## Minimum direct gaps for crystals that contain aluminium

The table lists the minimum direct gaps of 13 crystals that contain aluminium, calculated with vdW-DF in SIESTA 5.4.2. The geometries used here were relaxed with PBEsol in a separate step. The column for mean atomic mass is taken from the formula of each crystal rather than calculated.

| crystal | minimum direct gap (eV) | mean atomic mass (u) |
|---|---|---|
| LuAl3O6 (R3) | 5.524 | 35.2 |
| BaZrAl2O6 (R32) | 3.137 | 37.9 |
| ScAlO3 (Pnma) | 3.675 | 24.0 |
| AlGaSe3 (Cm) | 1.132 | 66.7 |
| AlGa3SbAs3 (Cm) | 0.499 | 72.8 |
| BaTiAl2O6 (R32) | 1.658 | 33.5 |
| AlGa2BN4 (Pm) | 3.199 | 29.2 |
| Al2Ga5BiO12 (R3) | 2.702 | 40.2 |
| BaHfAl2O6 (R32) | 3.388 | 46.6 |
| ScAl2Ga5O12 (R3) | 3.716 | 32.0 |
| Al3InO6 (R3) | 3.991 | 29.2 |
| AlGaO3 (R3c) | 4.175 | 28.9 |
| ScAlO3 (R32) | 4.555 | 24.0 |

Across the table the minimum direct gap ranges from 0.499 eV for AlGa3SbAs3 to 5.524 eV for LuAl3O6. There is a general tendency for the minimum direct gap to be smaller in crystals where the mean atomic mass is higher. LuAl3O6 goes against this tendency. Its mean atomic mass is higher than that of ScAlO3 (Pnma) (35.2 u against 24.0 u), yet its minimum direct gap is larger (5.524 eV against 3.675 eV).